## Sheets that contain sulfur: electron affinity and ionisation energy

This table lists electron affinity and ionisation energy for 14 sheets that contain sulfur. All values were calculated with r2SCAN in VASP. Geometries were taken from a PBE relaxation done beforehand.

| crystal | electron affinity (eV) | ionisation energy (eV) |
|---|---|---|
| TiSnS4 | 6.4 | 6.744 |
| ZrSnS4 | 6.3 | 6.928 |
| HfSnS4 | 6.3 | 6.943 |
| TiSeS | 5.8 | 6.374 |
| Ti2Se3S | 5.7 | 6.484 |
| ZrHfTiS6 | 5.5 | 6.562 |
| Hf2SeS3 | 5.1 | 6.344 |
| Sc2Ge2S5 | 5.0 | 6.235 |
| Hf3TeSeS4 | 4.9 | 6.060 |
| Al4Ga2Se3S3 | 3.8 | 6.237 |
| WSeS | 3.8 | 5.551 |
| GaS | 3.7 | 6.526 |
| As4SeS5 | 3.7 | 6.155 |
| Sn2SeS | 3.2 | 4.627 |

Crystals with a larger electron affinity mostly have a higher ionisation energy as well. Sc2Ge2S5 and GaS run against this tendency. The electron affinity of Sc2Ge2S5 is larger, at 5.0 eV against 3.7 eV. Yet its ionisation energy is lower, at 6.235 eV against 6.526 eV. The electron affinity ranges from 3.2 eV for Sn2SeS to 6.4 eV for TiSnS4.